We calculated the maximum shift of a host atom, outward shift of the neighbours and defect formation energy of 9 indium vacancies in crystals that contain phosphorus with PET-OMAD-S. The calculations were run in UPET. The results are in the table.

| crystal | crystal structure | defect | max. shift of a host atom (Å) | mean outward shift of neighbours (Å) | defect formation energy (eV) |
|---|---|---|---|---|---|
| InBP2 | R3m | In vacancy, cell of 27 atoms | 0.7 | -0.46 | -0.3 |
| In2SbP | P3m1 | In vacancy (next to 1 P and 3 Sb), cell of 35 atoms | 0.6 | -0.54 | 1.7 |
| InP | rock salt | In vacancy, cell of 31 atoms | 0.1 | 0.13 | 2.2 |
| Ga2In2As3P | P3m1 | In vacancy (next to 4 As), cell of 31 atoms | 0.4 | -0.40 | 2.7 |
| GaIn2AsP2 | P3m1 | In vacancy (next to 3 As and 1 P), cell of 23 atoms | 0.3 | -0.26 | 3.1 |
| In4As3P | Cmm2 | In vacancy (site 4 of 4), cell of 31 atoms | 0.5 | -0.38 | 3.5 |
| In3AsP2 | P3m1 | In vacancy (site 6 of 6), cell of 35 atoms | 0.5 | -0.24 | 3.9 |
| Ga3In4AsP6 | Cm | In vacancy (site 2 of 4), cell of 27 atoms | 0.3 | -0.21 | 4.0 |
| AlIn5P6 | Cm | In vacancy (site 2 of 5), cell of 23 atoms | 0.3 | -0.15 | 4.2 |

Of all the crystals, the In vacancy in InP has the largest outward shift of the neighbours (0.13 Å). The In vacancy in In2SbP has the smallest outward shift of the neighbours (-0.54 Å). Crystals with a larger maximum shift of a host atom mostly have a smaller outward shift of the neighbours. This is a trend, not a strict rule. The trend does not hold for the In vacancy in In3AsP2 and the In vacancy in Ga2In2As3P. The In vacancy in In3AsP2 has a maximum shift of a host atom of 0.5 Å and the In vacancy in Ga2In2As3P one of 0.4 Å. Still, the outward shift of the neighbours of the In vacancy in In3AsP2 is larger: -0.24 Å against -0.40 Å. All defects here are neutral. The energies assume that atoms are exchanged with the pure elements.